For 12 films with (010) faces, the table reports electron affinity and band gap. All entries come from PBEsol calculations run in VASP.

```
crystal          crystal structure                     film  electron affinity (eV)  band gap (eV)
ZrGeO4(010)                 P2_1/c                    4.7 Å                   4.647            2.9
MgZn2CdO4(010)                   –  11 Å, Cd at the surface                   4.502            0.6
Al6As5P(010)                    Cm                   12.0 Å                   4.463            0.9
ZrInAgTe3(010)              P2_1/m                    4.1 Å                   4.394            1.0
ZrTiO4(010)                   P2/c                    5.1 Å                   4.344            3.7
Al3InBi3As(010)                 Cm                   11.1 Å                   4.152            0.3
Al3Ga2InN6(010)                 Cm                    9.6 Å                   3.995            2.1
YIn2Cu3O6(010)                C2/m                    5.1 Å                   3.913            0.9
AlIn2Cu3O6(010)               C2/m                    9.5 Å                   3.864            0.4
Sc2AlIn3N6(010)                  –   10 Å, N at the surface                   3.596            0.4
MgZnO2(010)                      –  11 Å, Mg at the surface                   3.490            1.7
BaH2(010)                     Pnma                    8.2 Å                   1.161            2.5
```

Values of electron affinity range from 1.161 eV for BaH2(010) up to 4.647 eV for ZrGeO4(010). Between band gap and electron affinity, the table shows no evident link.